We computed the mean nearest-neighbour distance, density of states near the Fermi level and surface energy of 9 films that contain silicon at the PBE level in GPAW, and the table gathers the values.

| crystal | crystal structure | film | mean nearest-neighbour distance (Å) | DOS within 0.2 eV of the Fermi level (states/eV per atom) | surface energy (J/m²) |
|---|---|---|---|---|---|
| Pt2SiGe(100) | Pmma | 9.9 Å | 2.4740 | 0.18 | 0.551 |
| SiGe2Pb(11-20) | R3m | 6.3 Å | 2.4867 | 0.28 | 0.468 |
| Co3Ni2Si10(100) | C2/m | 11.0 Å | 2.3034 | 0.37 | 1.693 |
| TaSiC2(10-10) | P6_3mc | 5.6 Å | 1.8958 | 0.41 | 1.651 |
| TiPtSiGe(010) | Pmc2_1 | 6.5 Å | 2.4853 | 0.62 | 1.333 |
| LaMnSi2(001) | Cmcm | 8.1 Å | 2.5454 | 0.64 | 1.351 |
| TiSi(001) | Pnma | 12.5 Å | 2.4735 | 0.80 | 2.418 |
| W2Si3Ge(010) | Amm2 | 4.6 Å | 2.5708 | 0.87 | 2.008 |
| NbSi2(0001) | P6_422 | 6.6 Å | 2.5907 | 0.96 | 2.257 |

On the whole, the surface energy rises with the density of states near the Fermi level. Compare TiPtSiGe(010) and Co3Ni2Si10(100). TiPtSiGe(010) has the higher density of states near the Fermi level, 0.62 states/eV per atom against 0.37 states/eV per atom, yet the surface energy of TiPtSiGe(010), at 1.333 J/m², is lower than the 1.693 J/m² of Co3Ni2Si10(100). The density of states near the Fermi level ranges from 0.18 states/eV per atom for Pt2SiGe(100) to 0.96 states/eV per atom for NbSi2(0001).